Table of change in volume per atom, distance to the site's neighbours, maximum atomic spin moment and gap between filled and empty levels: iridium-doped crystals

For 8 iridium-doped crystals, the change in volume per atom, distance to the site's neighbours, maximum atomic spin moment and gap between filled and empty levels were calculated with HSE06 using the unnamed plane-wave code, and the table gives the results.

```
crystal  crystal structure                      defect  change in volume (%)  mean distance to neighbours (Å)  max. spin moment of an atom (μB)  gap between filled and empty levels (eV)
SnS                   Pnma  Ir-doped, cell of 32 atoms                -0.962                            2.384                               0.5                                       0.9
SiO2                rutile  Ir-doped, cell of 48 atoms                 2.360                            1.931                               0.6                                       1.8
HfO2              P4_2/nmc  Ir-doped, cell of 24 atoms                 1.494                            1.995                               0.6                                       2.3
SnO2              P4_2/mnm  Ir-doped, cell of 24 atoms                -1.435                            2.006                               0.6                                       1.7
TaNO                  C2/m  Ir-doped, cell of 36 atoms                -0.473                            1.995                               0.8                                       1.7
ZnTe           zinc blende  Ir-doped, cell of 32 atoms                -0.233                            2.631                               1.6                                       1.1
ZnS               wurtzite  Ir-doped, cell of 36 atoms                 0.249                            2.372                               1.7                                       1.9
CdS            zinc blende  Ir-doped, cell of 32 atoms                -1.292                            2.392                               1.7                                       1.3
```

Ir-doped HfO2 has the largest gap between filled and empty levels, 2.3 eV, while Ir-doped SnS has the smallest, 0.9 eV. As the gap between filled and empty levels increases, the distance to the site's neighbours mostly decreases. Compare Ir-doped ZnS with Ir-doped TaNO: the gap between filled and empty levels is 1.9 eV against 1.7 eV, while the distance to the site's neighbours is 2.372 Å against 1.995 Å, so Ir-doped ZnS has the larger distance to the site's neighbours despite the larger gap between filled and empty levels. Of the crystals listed, 4 contain oxygen. Their mean gap between filled and empty levels is 1.9 eV, while that of the others is 1.3 eV.